This table gives computed band gaps for 15 crystals that contain oxygen. The calculations used PBE as implemented in FLEUR. Before computing these properties, we relaxed each structure with PBEsol. The mean atomic mass is not a computed result. It follows directly from the chemical formula.

<table>
<tr><th>crystal</th><th>mean atomic mass (u)</th><th>band gap (eV)</th></tr>
<tr><td>HfSiO4 (F-43m)</td><td>45</td><td>4.808</td></tr>
<tr><td>La4SeSO4 (P2/m)</td><td>73</td><td>2.740</td></tr>
<tr><td>BaO2 (I4/mmm)</td><td>56</td><td>2.263</td></tr>
<tr><td>SrHfAl2O6 (P4/mmm)</td><td>42</td><td>2.217</td></tr>
<tr><td>HfGeO4 (I4_1md)</td><td>53</td><td>2.069</td></tr>
<tr><td>Li3SbO4 (I4/mmm)</td><td>26</td><td>1.964</td></tr>
<tr><td>AlBiO3 (cubic perovskite)</td><td>57</td><td>1.615</td></tr>
<tr><td>ZrSiO4 (R-3m)</td><td>31</td><td>1.588</td></tr>
<tr><td>HfGeO3 (cubic perovskite)</td><td>60</td><td>1.502</td></tr>
<tr><td>Ti2CO2 (I-4m2)</td><td>28</td><td>0.930</td></tr>
<tr><td>Cu3AuO2 (R-3m)</td><td>70</td><td>0.000</td></tr>
<tr><td>TiTa2NbO8 (Immm)</td><td>53</td><td>0.000</td></tr>
<tr><td>NaNiO2 (P6_3/mmc)</td><td>28</td><td>0.000</td></tr>
<tr><td>Sr2VFeO6 (P4/mmm)</td><td>38</td><td>0.000</td></tr>
<tr><td>CaLu2CrO6 (R-3)</td><td>54</td><td>0.000</td></tr>
</table>

A similar mean atomic mass does not imply a similar band gap here. HfGeO4 and CaLu2CrO6 have mean atomic masses of 53 u and 54 u but band gaps of 2.069 eV and 0.000 eV. In this set, the band gap does not follow the mean atomic mass in any clear way.